MACE 0.3.16 calculations at the MACE-MPA-0+D3(BJ) level gave the maximum zone-centre phonon frequency without LO shift, longitudinal speed of sound and Debye temperature of the 15 crystals that contain calcium listed here.

```json
[
  {"crystal": "Ca3ZnO4", "structure": "Pm-3m", "max. phonon at Γ, no LO shift (cm⁻¹)": 416.8, "longitudinal speed of sound (km/s)": 7.5, "elastic Debye temperature (K)": 616.57},
  {"crystal": "Ca2TiPtO6", "structure": "C2/m", "max. phonon at Γ, no LO shift (cm⁻¹)": 731.5, "longitudinal speed of sound (km/s)": 6.8, "elastic Debye temperature (K)": 543.23},
  {"crystal": "CaPbO3", "structure": "R-3", "max. phonon at Γ, no LO shift (cm⁻¹)": 544.0, "longitudinal speed of sound (km/s)": 5.1, "elastic Debye temperature (K)": 356.41},
  {"crystal": "SrCaHf2O6", "structure": "Cmmm", "max. phonon at Γ, no LO shift (cm⁻¹)": 786.0, "longitudinal speed of sound (km/s)": 6.4, "elastic Debye temperature (K)": 515.29},
  {"crystal": "SrCa2Se3", "structure": "P-3m1", "max. phonon at Γ, no LO shift (cm⁻¹)": 254.3, "longitudinal speed of sound (km/s)": 4.8, "elastic Debye temperature (K)": 312.72},
  {"crystal": "Ca2PtO4", "structure": "Pbam", "max. phonon at Γ, no LO shift (cm⁻¹)": 538.2, "longitudinal speed of sound (km/s)": 5.6, "elastic Debye temperature (K)": 418.54},
  {"crystal": "Ca2SiGeN4", "structure": "I-4", "max. phonon at Γ, no LO shift (cm⁻¹)": 806.0, "longitudinal speed of sound (km/s)": 7.4, "elastic Debye temperature (K)": 570.41},
  {"crystal": "SrCa2O3", "structure": "Immm", "max. phonon at Γ, no LO shift (cm⁻¹)": 524.3, "longitudinal speed of sound (km/s)": 6.0, "elastic Debye temperature (K)": 416.89},
  {"crystal": "Ba2CaTi3O9", "structure": "P-3m1", "max. phonon at Γ, no LO shift (cm⁻¹)": 790.7, "longitudinal speed of sound (km/s)": 7.8, "elastic Debye temperature (K)": 637.26},
  {"crystal": "SrCaSn2O6", "structure": "Fm-3m", "max. phonon at Γ, no LO shift (cm⁻¹)": 826.7, "longitudinal speed of sound (km/s)": 6.9, "elastic Debye temperature (K)": 546.74},
  {"crystal": "Ca2ScNbO6", "structure": "Pmm2", "max. phonon at Γ, no LO shift (cm⁻¹)": 786.2, "longitudinal speed of sound (km/s)": 6.6, "elastic Debye temperature (K)": 493.15},
  {"crystal": "CaZrO3", "structure": "R-3", "max. phonon at Γ, no LO shift (cm⁻¹)": 627.3, "longitudinal speed of sound (km/s)": 6.7, "elastic Debye temperature (K)": 486.71},
  {"crystal": "BaCaZr2O6", "structure": "Fm-3m", "max. phonon at Γ, no LO shift (cm⁻¹)": 818.0, "longitudinal speed of sound (km/s)": 7.3, "elastic Debye temperature (K)": 556.95},
  {"crystal": "K3Ca2SbO6", "structure": "Fddd", "max. phonon at Γ, no LO shift (cm⁻¹)": 580.9, "longitudinal speed of sound (km/s)": 6.1, "elastic Debye temperature (K)": 477.75},
  {"crystal": "SrCa2Te3", "structure": "P-3m1", "max. phonon at Γ, no LO shift (cm⁻¹)": 211.5, "longitudinal speed of sound (km/s)": 4.0, "elastic Debye temperature (K)": 243.04}
]
```

Where the Debye temperature is higher, the maximum zone-centre phonon frequency without LO shift is mostly higher as well. One exception: Ca3ZnO4 has a higher Debye temperature than Ca2ScNbO6 (616.57 K against 493.15 K), while its maximum zone-centre phonon frequency without LO shift is lower (416.8 cm⁻¹ against 786.2 cm⁻¹). The highest maximum zone-centre phonon frequency without LO shift belongs to SrCaSn2O6, the lowest to SrCa2Te3.